Calculations with RPBE in Elk gave the minimum direct gaps of the 11 crystals of two elements listed here. Structural relaxation had been done earlier with r2SCAN, and those structures were used as input. Unlike the other columns, the mean atomic mass was obtained from the formula alone.

| crystal | structure | mean atomic mass (u) | minimum direct gap (eV) |
|---|---|---|---|
| AlN | rock salt | 20 | 5.7 |
| LiI | rock salt | 67 | 4.5 |
| RbI | rock salt | 106 | 4.2 |
| HfO2 | fluorite | 70 | 3.9 |
| NaI | rock salt | 75 | 3.9 |
| ZrO2 | fluorite | 41 | 3.9 |
| BAs | zinc blende | 43 | 3.3 |
| BP | wurtzite | 21 | 2.7 |
| AlAs | zinc blende | 51 | 2.1 |
| TiO2 | fluorite | 27 | 1.9 |
| GaAs | zinc blende | 72 | 0.6 |

In these results, mean atomic mass and minimum direct gap did not appear to be related in any clear way. The 4 crystals that have the rock-salt structure had a mean minimum direct gap of 4.6 eV, the others one of 2.6 eV.